## Calculated elastic constant C33 and density of crystals that contain iodine

This table gives calculated values of the elastic constant C33 and density for 10 crystals that contain iodine. The calculations were carried out with r2SCAN+rVV10 in the unnamed code.

```
crystal   structure  C33 (GPa)  density (g/cm³)
CaPb3I8       P-3m1       18.5            5.535
SnPb2I6       P-3m1       19.4            5.718
Pb3I5Br        P3m1       18.9            5.970
CdI2           R-3m       22.5            5.648
CdPbI4         P3m1       21.7            5.894
Cd2AsI         P3m1       38.6            5.363
CdPbI4         R-3m       21.6            5.892
PbI2           P3m1       19.1            6.019
Sn3I5Br        P3m1       20.1            4.982
LaBiI2O2       P4mm       28.0            6.908
```

Of all the entries, Sn3I5Br shows the lowest density and LaBiI2O2 the highest, with values of 4.982 g/cm³ and 6.908 g/cm³ respectively. For the crystals listed, the density and the elastic constant C33 appear to vary independently of each other.